This page collects the transverse speed of sound and elastic constant C44 of 9 crystals of three elements, as calculated with PBEsol in GPAW.

<table>
<tr><th>crystal</th><th>structure</th><th>transverse speed of sound (km/s)</th><th>C44 (GPa)</th></tr>
<tr><td>LiInSe2</td><td>P-4m2</td><td>1.7</td><td>15.60</td></tr>
<tr><td>Al2HgTe4</td><td>I-4</td><td>1.7</td><td>25.40</td></tr>
<tr><td>AlIn3Sb4</td><td>P3m1</td><td>2.0</td><td>17.26</td></tr>
<tr><td>Ca2LiIn</td><td>Heusler</td><td>2.7</td><td>31.66</td></tr>
<tr><td>TaNbC</td><td>P-3m1</td><td>3.2</td><td>88.92</td></tr>
<tr><td>RbAlO2</td><td>Fd-3m</td><td>3.3</td><td>72.49</td></tr>
<tr><td>TaNbC2</td><td>P-6m2</td><td>3.4</td><td>67.03</td></tr>
<tr><td>SiPbO3</td><td>cubic perovskite</td><td>3.8</td><td>204.16</td></tr>
<tr><td>TaMoC2</td><td>P-6m2</td><td>4.0</td><td>174.35</td></tr>
</table>

Of the crystals in the table, 3 contain indium. Their mean transverse speed of sound is 2.1 km/s, while that of the others is 3.2 km/s. A higher elastic constant C44 tends to go with a higher transverse speed of sound, although not in every case. Comparing TaNbC and TaNbC2 shows an exception. The elastic constant C44 is higher for TaNbC (88.92 GPa) than for TaNbC2 (67.03 GPa). The transverse speed of sound, however, is lower for TaNbC (3.2 km/s) than for TaNbC2 (3.4 km/s).